I used UPET with PET-OMat-S to calculate the mean nearest-neighbour distance and in-plane Young's modulus of 6 single layers. The table collects the results.

```json
[
  {"crystal": "GeC", "mean nearest-neighbour distance (Å)": 1.868, "in-plane Young's modulus (N/m)": 143},
  {"crystal": "AlBAs2", "mean nearest-neighbour distance (Å)": 2.070, "in-plane Young's modulus (N/m)": 66},
  {"crystal": "NbS2", "mean nearest-neighbour distance (Å)": 2.496, "in-plane Young's modulus (N/m)": 73},
  {"crystal": "GePbAs2", "mean nearest-neighbour distance (Å)": 2.550, "in-plane Young's modulus (N/m)": 55},
  {"crystal": "CdS", "mean nearest-neighbour distance (Å)": 2.685, "in-plane Young's modulus (N/m)": 59},
  {"crystal": "VTe2", "mean nearest-neighbour distance (Å)": 2.705, "in-plane Young's modulus (N/m)": 52}
]
```

Of the crystals listed, VTe2 has the largest mean nearest-neighbour distance (2.705 Å) and GeC the smallest mean nearest-neighbour distance (1.868 Å). Crystals with a higher in-plane Young's modulus mostly have a smaller mean nearest-neighbour distance. I note NbS2 and AlBAs2 as one departure from the rule. The in-plane Young's modulus of NbS2 (73 N/m) is higher than that of AlBAs2 (66 N/m), and still its mean nearest-neighbour distance, 2.496 Å, is larger than 2.070 Å.